All values in the table below are results of calculations with PBE in VASP. They give the transverse speed of sound and maximum atomic spin moment of 12 crystals that contain cobalt.

| crystal | structure | transverse speed of sound (km/s) | max. spin moment of an atom (μB) |
|---|---|---|---|
| Co3Tc | Cu3Au type | 3.667 | 0.5 |
| Co3PbC | Pm-3m | 2.605 | 0.7 |
| TiVMnCo | P4mm | 3.380 | 0.8 |
| CoCu3 | Cu3Au type | 2.392 | 1.4 |
| Co2Ag | CdI2 type | 2.590 | 1.7 |
| Co3Ag | Cu3Au type | 2.893 | 1.8 |
| CoAg3 | Cu3Au type | 1.804 | 1.8 |
| Co2Rh | CdI2 type | 3.300 | 1.8 |
| SrCo3O4 | Pm-3m | 2.147 | 2.6 |
| FeCo3 | Cu3Au type | 3.157 | 2.6 |
| TiMnCo2 | Heusler | 3.297 | 3.1 |
| MnCoPd2 | Pmmm | 2.669 | 3.7 |

For the crystals in the table, the transverse speed of sound does not follow the maximum atomic spin moment in any evident way.